I ran PBEsol calculations in Quantum ESPRESSO 7.5 for 7 crystals of space group P3_121, and the table below gives the Young's modulus, Debye temperature and lattice parameter a that came out of them. The mean atomic mass in the table is not a result of the calculations but follows directly from the formula.

```
crystal	Young's modulus (GPa)	mean atomic mass (u)	elastic Debye temperature (K)	a (Å)
GeO2	60	34.88	330.01	4.988
BeH2	59	3.68	929.04	4.101
Se	48	78.97	216.31	4.027
BeF2	45	15.67	444.63	4.729
HgTe	39	164.09	137.98	4.510
BeCl2	35	26.64	310.56	5.715
GeS2	27	45.58	204.79	5.804
```

- Of all the crystals in the table, BeH2 has the highest Debye temperature, at 929.04 K, while HgTe has the lowest, at 137.98 K.
- The mean atomic mass and the Debye temperature broadly run against each other here, so that a higher mean atomic mass usually comes with a lower Debye temperature.
- Not every pair fits, though. GeO2 has a mean atomic mass of 34.88 u and BeCl2 one of 26.64 u, so GeO2 is the one with the higher mean atomic mass, and still its Debye temperature of 330.01 K is higher than the 310.56 K of BeCl2.
- The mean Debye temperature is 561.41 K for the 3 crystals that contain beryllium and 222.27 K for all the others.